Computed elastic constant C13, maximum zone-centre phonon frequency without LO shift and elastic constant C11 of crystals of space group I4mm

Covered here: 12 crystals of space group I4mm, each with its elastic constant C13, maximum zone-centre phonon frequency without LO shift and elastic constant C11 as calculated by MACE-MPA-0 in MACE.

| crystal | C13 (GPa) | max. phonon at Γ, no LO shift (cm⁻¹) | C11 (GPa) |
|---|---|---|---|
| InCu2AgAu2 | 72 | 172.15 | 106 |
| TiAl2RuW | 137 | 329.75 | 291 |
| KLaCrO4 | 75 | 520.03 | 158 |
| HfTiCrN3 | 126 | 523.11 | 378 |
| TiTaNbN3 | 183 | 527.90 | 408 |
| AlBiTeO2 | 24 | 530.84 | 108 |
| YScInN3 | 101 | 562.81 | 331 |
| SrGdCuO4 | 113 | 620.67 | 217 |
| HfTaNbC3 | 146 | 631.61 | 602 |
| Hf2TiC2N | 128 | 648.38 | 527 |
| CaGdCuO4 | 131 | 683.32 | 244 |
| HfNbPb2O6 | 78 | 693.64 | 180 |

Values of elastic constant C13 range from 24 GPa for AlBiTeO2 up to 183 GPa for TiTaNbN3. As a rule, though not always, the entries with a higher elastic constant C11 also show a higher elastic constant C13.

For HfTiCrN3 (elastic constant C11 378 GPa, elastic constant C13 126 GPa) and TiAl2RuW (elastic constant C11 291 GPa, elastic constant C13 137 GPa), the tendency fails: the higher elastic constant C11 belongs to HfTiCrN3, yet its elastic constant C13 is lower. Also against the trend: YScInN3 has a higher elastic constant C11 than CaGdCuO4 (331 GPa vs. 244 GPa) but a lower elastic constant C13 (101 GPa vs. 131 GPa). Mean elastic constant C13: 144 GPa for the 4 crystals that contain titanium, 92 GPa for the others.